We calculated the density and volume per atom for 10 crystals of space group Cm with PBEsol in VASP 6.6.1. The results are given in the table. Unlike the other columns, the mean atomic mass was not calculated but taken from the chemical formula.

```
crystal	density (g/cm³)	mean atomic mass (u)	volume per atom (Å³)
Hf3Ta3BC5	13.591	95.77	11.7
In4NiAg6Au	10.664	113.51	17.7
Zr3Hf3N4	10.361	86.52	13.9
Zr4HfPd2WSi8	7.546	72.80	16.0
InB4Sb5	6.227	76.69	20.4
Cu3SbTe3S	6.051	90.91	24.9
Si2Sn5C3	5.892	68.58	19.3
CdCu2SnTeS3	5.319	72.75	22.7
Zn2Cd3Te2S3	5.306	81.94	25.6
Ge3SnS4	4.731	58.10	20.4
```

The volume per atom was largest for Zn2Cd3Te2S3 and smallest for Hf3Ta3BC5, with values of 25.6 Å³ and 11.7 Å³. When the crystals were compared by density and by volume per atom, a higher density was mostly matched by a smaller volume per atom. For Cu3SbTe3S compared with Ge3SnS4, the tendency was reversed. The density was 6.051 g/cm³ against 4.731 g/cm³, while the volume per atom was 24.9 Å³ against 20.4 Å³, so Cu3SbTe3S had the higher density and still the larger volume per atom. Despite having the larger volume per atom, Cu3SbTe3S was the denser crystal. Its atoms averaged 90.91 u, while those of Ge3SnS4 averaged 58.10 u. Density is the mean atomic mass divided by the volume per atom, and here the mass ratio exceeded the volume ratio. For the 3 entries that contain hafnium, the mean volume per atom came to 13.9 Å³, whereas the other entries gave 21.6 Å³.